## Mean nearest-neighbour distance and band gap for a set of crystals that contain aluminium

The table lists mean nearest-neighbour distance and band gap for 19 crystals that contain aluminium, calculated with r2SCAN in VASP.

| crystal | mean nearest-neighbour distance (Å) | band gap (eV) |
|---|---|---|
| TiAl (R-3m) | 2.857 | 0.0 |
| Al2GaBi3 (Imm2) | 2.752 | 0.0 |
| TiTa2Al9 (C2/m) | 2.698 | 0.0 |
| Al5Mo3 (P4/mmm) | 2.689 | 0.0 |
| AlPd3 (I4/mcm) | 2.558 | 0.0 |
| Al5InAs6 (Pm) | 2.464 | 1.6 |
| AlAuSe2 (R3m) | 2.438 | 0.0 |
| Al2Ga2SbAs2P (Fmm2) | 2.431 | 1.1 |
| Hf2AlC (Imm2) | 2.262 | 0.0 |
| TaCrAlC (P-3m1) | 2.217 | 0.0 |
| YScAlInN4 (Pmm2) | 2.205 | 1.7 |
| TaAlSn2O6 (Fm-3m) | 2.091 | 2.2 |
| YAl3N4 (Pmmm) | 2.071 | 2.1 |
| Lu2Y3AlO9 (P31m) | 2.059 | 5.0 |
| Al2GaN3 (P4/nmm) | 2.014 | 3.0 |
| Y2AlGaO6 (R3) | 2.006 | 4.2 |
| TiAl2B6 (R-3m) | 1.943 | 0.0 |
| AlN (P6_3/mmc) | 1.900 | 4.1 |
| Al2GaN3 (P3m1) | 1.897 | 3.5 |

The largest mean nearest-neighbour distance in the table belongs to TiAl (2.857 Å), the smallest to Al2GaN3 (P3m1) (1.897 Å). Mean nearest-neighbour distance and band gap tend to move in opposite directions here. Crystals with a larger mean nearest-neighbour distance mostly show a smaller band gap. Compared with TiAl2B6, Al5InAs6 has a larger mean nearest-neighbour distance (2.464 Å against 1.943 Å) but a larger band gap (1.6 eV against 0.0 eV), contrary to the tendency.